Calculations with PBE in CP2K 2026.2 provided the maximum zone-centre phonon frequency without LO shift, density of states near the Fermi level, volume per atom and bulk modulus for the 6 crystals that contain aluminium in the following table.

<table>
<tr><th>crystal</th><th>max. phonon at Γ, no LO shift (cm⁻¹)</th><th>DOS within 0.2 eV of the Fermi level (states/eV per atom)</th><th>volume per atom (Å³)</th><th>bulk modulus (GPa)</th></tr>
<tr><td>TiAlCoAg (P4mm)</td><td>301.4</td><td>0.919</td><td>14.6</td><td>127.8</td></tr>
<tr><td>AlOs2Mo (Heusler)</td><td>311.5</td><td>0.615</td><td>14.4</td><td>282.4</td></tr>
<tr><td>ScAl (CsCl type)</td><td>278.7</td><td>0.417</td><td>19.3</td><td>76.6</td></tr>
<tr><td>ZnAl4Pd (I422)</td><td>323.1</td><td>0.365</td><td>16.3</td><td>96.2</td></tr>
<tr><td>Al2CuIr (P4/mmm)</td><td>379.5</td><td>0.284</td><td>13.6</td><td>162.9</td></tr>
<tr><td>Al2NiCu (P4/mmm)</td><td>340.6</td><td>0.239</td><td>12.7</td><td>137.1</td></tr>
</table>

At 0.919 states/eV per atom, the density of states near the Fermi level of TiAlCoAg is the highest in the table, while Al2NiCu has the lowest, 0.239 states/eV per atom. There is a tendency for the density of states near the Fermi level to be lower where the maximum zone-centre phonon frequency without LO shift is higher. One case against the tendency: TiAlCoAg, with a higher maximum zone-centre phonon frequency without LO shift than ScAl (301.4 cm⁻¹ against 278.7 cm⁻¹), has a density of states near the Fermi level of 0.919 states/eV per atom, which is higher than the 0.417 states/eV per atom of ScAl.